### Calculated values of shear modulus, Debye temperature, Poisson's ratio and mean nearest-neighbour distance across crystals of space group P6_3/mmc

We compute the shear modulus, Debye temperature, Poisson's ratio and mean nearest-neighbour distance of 14 crystals of space group P6_3/mmc with PET-OMAD-S, using UPET, and collect the results in the table below.

| crystal | shear modulus (GPa) | elastic Debye temperature (K) | Poisson's ratio | mean nearest-neighbour distance (Å) |
|---|---|---|---|---|
| Ta2Al3C4 | 145.49 | 623.0 | 0.2228 | 2.0509 |
| AlCuO2 | 76.60 | 599.3 | 0.3134 | 1.8667 |
| LiGaC | 45.46 | 483.9 | 0.2638 | 2.1981 |
| Li3As | 30.02 | 450.4 | 0.1625 | 2.5322 |
| MgScGe | 43.32 | 399.2 | 0.2485 | 2.7632 |
| SrLiP | 35.24 | 389.9 | 0.1878 | 2.7356 |
| Sc2Ge | 43.40 | 375.3 | 0.2695 | 2.7913 |
| KZnP | 26.93 | 334.5 | 0.2156 | 2.6991 |
| LiLaSi | 32.74 | 322.0 | 0.2442 | 2.8202 |
| KO | 14.07 | 298.3 | 0.3192 | 2.1233 |
| KCuP | 18.02 | 275.7 | 0.3249 | 2.6192 |
| Na3Sb | 12.77 | 232.0 | 0.2312 | 3.1058 |
| Hf3Be | 36.22 | 217.3 | 0.3372 | 2.8765 |
| K3Bi | 6.23 | 133.3 | 0.2524 | 3.5661 |

The Debye temperature and the shear modulus follow a common trend: where the Debye temperature is higher, the shear modulus is usually higher too. One exception is KZnP: its Debye temperature is higher than that of Hf3Be (334.5 K against 217.3 K), yet its shear modulus is lower (26.93 GPa against 36.22 GPa). For the 4 entries that contain potassium, the average shear modulus comes to 16.31 GPa, while the remaining entries average 50.13 GPa.